For 9 crystals that contain zinc, we calculated the elastic constant C33, formation energy, maximum zone-centre phonon frequency without LO shift and minimum optical phonon frequency with PET-OMAD-S, using UPET, and gathered the results in the table.

| crystal | structure | C33 (GPa) | formation energy (eV/atom) | max. phonon at Γ, no LO shift (cm⁻¹) | min. optical phonon at Γ (cm⁻¹) |
|---|---|---|---|---|---|
| ZnGeP2 | I-42d | 123 | -0.21 | 385.01 | 93.2 |
| Zn3Te2Se | I4/mmm | 112 | -0.23 | 160.10 | -57.3 |
| LiZnPt6 | P4/mmm | 281 | -0.36 | 371.92 | 75.2 |
| CaZn2Ga2 | P4/nmm | 98 | -0.37 | 232.61 | 64.2 |
| Zn2PbSe2S | P-3m1 | 117 | -0.45 | 222.44 | -102.0 |
| MgZnTe2 | P3m1 | 77 | -0.59 | 261.30 | 36.7 |
| MgZn2TeSe2 | P3m1 | 88 | -0.73 | 278.26 | 37.6 |
| Mg2ZnCuS4 | P4mm | 154 | -0.87 | 315.75 | 60.6 |
| La2ZnPtGe2 | P-6m2 | 89 | -0.94 | 215.76 | 44.5 |

ZnGeP2 has the highest minimum optical phonon frequency in the table, at 93.2 cm⁻¹, and Zn2PbSe2S the lowest, at -102.0 cm⁻¹. The minimum optical phonon frequency generally follows the maximum zone-centre phonon frequency without LO shift. Crystals with a higher maximum zone-centre phonon frequency without LO shift mostly show a higher minimum optical phonon frequency, even if not all of them do. Compare MgZnTe2 with La2ZnPtGe2. MgZnTe2 has a higher maximum zone-centre phonon frequency without LO shift, 261.30 cm⁻¹ against 215.76 cm⁻¹, and still its minimum optical phonon frequency, at 36.7 cm⁻¹, is lower than that of La2ZnPtGe2, at 44.5 cm⁻¹. Split the table in two. The 3 crystals that contain selenium average -40.6 cm⁻¹ in minimum optical phonon frequency, the others 62.4 cm⁻¹.

Some entries in this phonon table carry a minus sign. These are imaginary frequencies, written as negative values, and they tell us that the structure is not stable in this form. Not all of these crystals are necessarily real. Calculations of this kind do not show which ones can be made, and a few exist only on paper.